For 10 crystals of space group Imm2 I computed band gaps at the rSCAN level in VASP 6.6.1. The table gives the values. I took the crystal structures from a previous relaxation with PBEsol. Unlike the other values, the mean atomic mass follows from the formula alone.

```
crystal	mean atomic mass (u)	band gap (eV)
VNiAu	102	0.000
Sc2In2Te3Se3	94	0.000
Al2Ga3Sb5	87	0.824
TaNb3N4	64	0.000
Al2Ga3As5	64	1.479
HfTiCrN3	53	0.000
Al2Ga3P5	42	1.903
Ca6SiGeO2	37	0.303
Al2Ga3N5	33	3.097
SrCaTi2O6	32	2.564
```

The series Al2Ga3N5 3.097 eV, Al2Ga3P5 1.903 eV, Al2Ga3As5 1.479 eV, Al2Ga3Sb5 0.824 eV shows the band gap falling at each step down the group. Sorting by band gap shows a tendency: the crystals with a larger band gap mostly have a lower mean atomic mass. This does not hold for Al2Ga3Sb5 and HfTiCrN3. Although Al2Ga3Sb5 has the larger band gap (0.824 eV against 0.000 eV), its mean atomic mass of 87 u is higher than that of HfTiCrN3, 53 u. The 4 crystals that contain gallium have a mean band gap of 1.826 eV. The others have a mean of 0.478 eV.